For 6 point defects in crystals that contain sulfur we collect here the distance to the site's neighbours, maximum gap near the Fermi level and change in volume per atom, obtained from calculations with r2SCAN+rVV10 in the unnamed plane-wave code.

| crystal | crystal structure | defect | mean distance to neighbours (Å) | max. gap near the Fermi level (eV) | change in volume (%) |
|---|---|---|---|---|---|
| InAgS2 | I-42d | Zn-doped, cell of 32 atoms | 2.32 | 0.9 | -2.011 |
| CdCuAgSiS4 | I-4 | Au-doped, cell of 32 atoms | 2.50 | 1.2 | -0.746 |
| SnS2 | P6_3mc | Hf-doped, cell of 24 atoms | 2.56 | 1.0 | 0.040 |
| GeSnS3 | P2_1/c | Bi-doped, cell of 40 atoms | 2.70 | 0.6 | 1.893 |
| Ge8Se7S | Pm | Br-doped, cell of 32 atoms | 2.90 | 1.0 | -0.749 |
| Bi2Te2S | R-3m | Sb-doped, cell of 35 atoms | 2.98 | 0.4 | -1.134 |

The change in volume per atom spans a range from -2.011 % for Zn-doped InAgS2 to 1.893 % for Bi-doped GeSnS3. In this table, the maximum gap near the Fermi level and the change in volume per atom show no clear relation to each other.